## Maximum gap near the Fermi level and maximum atomic spin moment calculated for point defects in crystals that contain lithium

The table summarizes the maximum gap near the Fermi level and maximum atomic spin moment computed for 9 point defects in crystals that contain lithium, using the BLYP method as implemented in SIESTA. Structural relaxation was performed separately, using PBEsol, before the properties were computed.

| crystal | crystal structure | defect | max. gap near the Fermi level (eV) | max. spin moment of an atom (μB) |
|---|---|---|---|---|
| Li4NCl | C2/m | Co-doped, −1.5% biaxial strain in the (10-10) plane, cell of 24 atoms | 0.6 | 1.58 |
| LiH2N | I-4 | C-doped, cell of 32 atoms | 1.6 | 0.67 |
| Li2MnF5 | C2/c | Pt-doped, cell of 32 atoms | 1.0 | 3.55 |
| Li2ZrWO6 | R3 | Nb-doped, cell of 40 atoms | 3.0 | 0.17 |
| LiTi2InO6 | R3 | In vacancy, cell of 39 atoms | 3.0 | 0.40 |
| Li2TiSiO5 | P4/nmm | Li-on-Ti antisite, cell of 36 atoms | 3.0 | 1.23 |
| LiHf2BiO6 | R3 | Ni-doped, cell of 40 atoms | 0.9 | 1.02 |
| LiAlO2 | P4_12_12 | Al vacancy, cell of 31 atoms | 4.4 | 0.61 |
| Li2TaNbO6 | R3 | Li vacancy (site 2 of 2), cell of 39 atoms | 3.2 | 0.13 |

- In most cases, the maximum gap near the Fermi level is smaller where the maximum atomic spin moment is larger.
- An exception is provided by the Li-on-Ti antisite in Li2TiSiO5 and C-doped LiH2N: the Li-on-Ti antisite in Li2TiSiO5 has the larger maximum atomic spin moment (1.23 μB against 0.67 μB), yet its maximum gap near the Fermi level is larger (3.0 eV against 1.6 eV).
- A mean maximum gap near the Fermi level of 2.9 eV is found for the 6 crystals that contain oxygen, and of 1.1 eV for the others.
- The maximum gaps near the Fermi level range from 0.6 eV for Co-doped Li4NCl to 4.4 eV for the Al vacancy in LiAlO2.